**Values of Fermi velocity and density of states near the Fermi level in a set of crystals of space group P4/mmm**

The table lists the Fermi velocity and density of states near the Fermi level of 8 crystals of space group P4/mmm, calculated with PBE+SOC in GPAW 26.7.0. Lattice parameters and atomic positions were fixed at the values from a PBEsol relaxation. Mean atomic masses follow directly from the formulas and are not calculation results.

| crystal | mean atomic mass (u) | mean Fermi velocity (×10⁵ m/s) | DOS within 0.2 eV of the Fermi level (states/eV per atom) |
|---|---|---|---|
| TiNbRu2 | 85.73 | 3.446 | 0.75 |
| TiRu2Mo | 86.49 | 4.333 | 0.75 |
| TiNbC2 | 41.20 | 6.405 | 0.32 |
| HfMoC2 | 74.62 | 6.513 | 0.40 |
| HfWC2 | 96.59 | 7.488 | 0.36 |
| HfTaC2 | 95.87 | 7.685 | 0.28 |
| TaNbC2 | 74.47 | 8.529 | 0.34 |
| InAg2Sn | 112.32 | 11.422 | 0.32 |

The density of states near the Fermi level is usually lower where the Fermi velocity is higher. Exceptions exist. One is HfWC2, whose Fermi velocity of 7.488 ×10⁵ m/s is higher than the 6.405 ×10⁵ m/s of TiNbC2, while its density of states near the Fermi level of 0.36 states/eV per atom is higher than the 0.32 states/eV per atom of TiNbC2. The 3 crystals that contain titanium have a mean density of states near the Fermi level of 0.61 states/eV per atom, the others one of 0.34 states/eV per atom.